The following table gives the minimum direct gap, electron affinity and ionisation energy of 7 films that contain fluorine, as calculated in GPAW with PBE.

| crystal | crystal structure | film | minimum direct gap (eV) | electron affinity (eV) | ionisation energy (eV) |
|---|---|---|---|---|---|
| Mg3Br4F2(100) | I4/mmm | 11.8 Å | 3.4 | 3.8 | 7.24 |
| CaMgF4(010) | Cmmm | 14.3 Å | 5.9 | 2.5 | 8.26 |
| Ca2PbF6(10-10) | P-3m1 | 13.9 Å | 4.9 | 2.0 | 6.69 |
| Ca2NF(11-20) | R-3m | 3.5 Å | 0.7 | 1.9 | 2.57 |
| CaF2(111) | – | 13 Å, F at the surface | 6.8 | 1.4 | 8.05 |
| Ca2HF3(111) | – | 13 Å, H at the surface | 5.0 | 1.4 | 5.98 |
| LiHF2(11-20) | R-3m | 6.1 Å | 7.6 | 0.9 | 8.46 |

The minimum direct gap and the ionisation energy mostly move in the same direction. A crystal with a larger minimum direct gap usually also has a higher ionisation energy. Comparing Ca2HF3(111) with Mg3Br4F2(100) shows an exception. The minimum direct gap of Ca2HF3(111) is larger (5.0 eV against 3.4 eV), while its ionisation energy is lower (5.98 eV against 7.24 eV). Of the crystals in the table, LiHF2(11-20) has the largest minimum direct gap, at 7.6 eV, and Ca2NF(11-20) has the smallest, at 0.7 eV.